Lattice parameter c, density of states near the Fermi level and volume per atom of crystals of space group Pm

We calculated the lattice parameter c, density of states near the Fermi level and volume per atom of 10 crystals of space group Pm with PBEsol, using Quantum ESPRESSO, and collected the results in the table.

```json
[
  {"crystal": "Ti3IrSi4", "c (Å)": 6.14, "DOS within 0.2 eV of the Fermi level (states/eV per atom)": 0.555, "volume per atom (Å³)": 14.13},
  {"crystal": "CoNi2PdGe4", "c (Å)": 5.93, "DOS within 0.2 eV of the Fermi level (states/eV per atom)": 0.314, "volume per atom (Å³)": 13.64},
  {"crystal": "Zr2NbCN2", "c (Å)": 5.41, "DOS within 0.2 eV of the Fermi level (states/eV per atom)": 0.538, "volume per atom (Å³)": 12.51},
  {"crystal": "HfCoNi2Si4", "c (Å)": 5.48, "DOS within 0.2 eV of the Fermi level (states/eV per atom)": 0.458, "volume per atom (Å³)": 12.85},
  {"crystal": "NiCu2Sn", "c (Å)": 5.32, "DOS within 0.2 eV of the Fermi level (states/eV per atom)": 0.447, "volume per atom (Å³)": 13.26},
  {"crystal": "GaIn3SbN3", "c (Å)": 7.05, "DOS within 0.2 eV of the Fermi level (states/eV per atom)": 0.202, "volume per atom (Å³)": 18.88},
  {"crystal": "CuAg5Sn2", "c (Å)": 5.87, "DOS within 0.2 eV of the Fermi level (states/eV per atom)": 0.260, "volume per atom (Å³)": 17.37},
  {"crystal": "HfCoPt2Si4", "c (Å)": 5.78, "DOS within 0.2 eV of the Fermi level (states/eV per atom)": 0.422, "volume per atom (Å³)": 14.38},
  {"crystal": "ZrTi3Si2Ge2", "c (Å)": 6.68, "DOS within 0.2 eV of the Fermi level (states/eV per atom)": 0.303, "volume per atom (Å³)": 15.78},
  {"crystal": "Zr2HfTiN2", "c (Å)": 5.25, "DOS within 0.2 eV of the Fermi level (states/eV per atom)": 0.479, "volume per atom (Å³)": 14.63}
]
```

Ti3IrSi4 has the highest density of states near the Fermi level, 0.555 states/eV per atom, and GaIn3SbN3 the lowest, 0.202 states/eV per atom. There is a clear tendency in the table. Crystals whose volume per atom is larger usually have a density of states near the Fermi level that is lower. HfCoNi2Si4 and Ti3IrSi4 break the rule: Ti3IrSi4 has a larger volume per atom (14.13 Å³ against 12.85 Å³) and still a higher density of states near the Fermi level (0.555 states/eV per atom against 0.458 states/eV per atom).